The lattice parameter a, Fermi velocity and density of states near the Fermi level of 6 crystals of the NiAs type were computed with CP2K, using PBE+D3(BJ), and are shown in the following table. Unlike the other columns, the mean atomic mass is taken from the formula, not from the calculations.

<table>
<tr><th>crystal</th><th>a (Å)</th><th>mean Fermi velocity (×10⁵ m/s)</th><th>mean atomic mass (u)</th><th>DOS within 0.2 eV of the Fermi level (states/eV per atom)</th></tr>
<tr><td>CaSi</td><td>3.52</td><td>9.720</td><td>34.1</td><td>0.34</td></tr>
<tr><td>GaP</td><td>3.57</td><td>7.576</td><td>50.3</td><td>0.36</td></tr>
<tr><td>AlAs</td><td>3.73</td><td>6.744</td><td>51.0</td><td>0.20</td></tr>
<tr><td>InP</td><td>3.83</td><td>6.577</td><td>72.9</td><td>0.37</td></tr>
<tr><td>AuSn</td><td>4.37</td><td>11.368</td><td>157.8</td><td>0.32</td></tr>
<tr><td>CuSn</td><td>4.17</td><td>11.327</td><td>91.1</td><td>0.32</td></tr>
</table>

No crystal in the table exceeds the lattice parameter a of AuSn, which is 4.37 Å, and none falls below that of CaSi, which is 3.52 Å. Sorted by lattice parameter a, the crystals stand in exactly the same order as sorted by mean atomic mass, with no exception.